Calculated lattice parameter b and band gap of crystals of space group P2_1/c that contain bismuth

We compute the lattice parameter b and band gap of 7 crystals of space group P2_1/c that contain bismuth with PBEsol, using GPAW 26.7.0, and collect the results in the table below. Unlike the other columns, the mean atomic mass is not a calculated result. It follows from the formula alone.

```
crystal    b (Å)  mean atomic mass (u)  band gap (eV)
BiSbO4      8.58                  65.8          1.520
BiAsO4      7.18                  58.0          3.254
BiPO4       6.97                  50.7          3.814
RhBi2       6.82                 173.6          0.000
IrBi2       6.80                 203.4          0.000
Cu2BiS3     6.58                  72.0          0.000
Sr2TaBiO6   5.68                  66.1          0.000
```

The table spans lattice parameter b values between 5.68 Å, for Sr2TaBiO6, and 8.58 Å, for BiSbO4. The band gap and the lattice parameter b follow a common trend: where the band gap is larger, the lattice parameter b is usually larger too. The trend does not hold for BiPO4 and BiSbO4. Although the band gap of BiPO4 is larger (3.814 eV against 1.520 eV), its lattice parameter b is smaller (6.97 Å against 8.58 Å). The series BiPO4 6.97 Å, BiAsO4 7.18 Å, BiSbO4 8.58 Å differs in one element only, taken down a group, and shows a lattice parameter b that rises throughout.